### Results for crystals that contain oxygen: density, density of states near the Fermi level and mean nearest-neighbour distance

I used VASP with RPBE to calculate the density, density of states near the Fermi level and mean nearest-neighbour distance for 12 crystals that contain oxygen. The table gives the values I obtained. I did not calculate the mean atomic mass, since it can be worked out from the chemical formula alone.

| crystal | structure | density (g/cm³) | DOS within 0.2 eV of the Fermi level (states/eV per atom) | mean nearest-neighbour distance (Å) | mean atomic mass (u) |
|---|---|---|---|---|---|
| VO2 | rutile | 4.475 | 0.54 | 1.940 | 28 |
| CdCu2O3 | P3m1 | 5.741 | 0.79 | 2.029 | 48 |
| NbO2 | P4_2/mnm | 5.679 | 0.53 | 2.041 | 42 |
| WMoO4 | Cmmm | 8.330 | 0.32 | 1.992 | 57 |
| MgO2 | fluorite | 2.962 | 1.18 | 2.172 | 19 |
| TaO2 | rutile | 9.656 | 0.41 | 2.035 | 71 |
| MgO2 | I4_1/amd | 2.333 | 1.87 | 2.019 | 19 |
| ReO3 | P6_322 | 8.092 | 0.24 | 1.924 | 59 |
| Sr2CuWO6 | Fm-3m | 6.501 | 0.40 | 2.142 | 52 |
| NbO2 | rutile | 5.538 | 0.55 | 2.061 | 42 |
| MgO2 | rutile | 2.549 | 1.74 | 2.020 | 19 |
| TiWO4 | Cmmm | 7.237 | 0.65 | 2.006 | 49 |

Of all the crystals in the table, MgO2 (I4_1/amd) has the highest density of states near the Fermi level (1.87 states/eV per atom) and ReO3 the lowest (0.24 states/eV per atom). There is a rough trend in the table. The crystals with a higher density of states near the Fermi level usually have a lower mean atomic mass.

I noticed at least one case that does not fit. With 0.79 states/eV per atom, the density of states near the Fermi level of CdCu2O3 is higher than the 0.54 states/eV per atom of VO2, but the mean atomic mass of CdCu2O3 is higher, at 48 u against 28 u. For the 3 crystals that contain magnesium, I got a mean density of states near the Fermi level of 1.60 states/eV per atom, compared with 0.49 states/eV per atom for all other crystals in the table. For VO2 0.54 states/eV per atom, NbO2 (rutile) 0.55 states/eV per atom, TaO2 0.41 states/eV per atom, where only one element changes down a group, I found that the density of states near the Fermi level neither increases nor decreases throughout.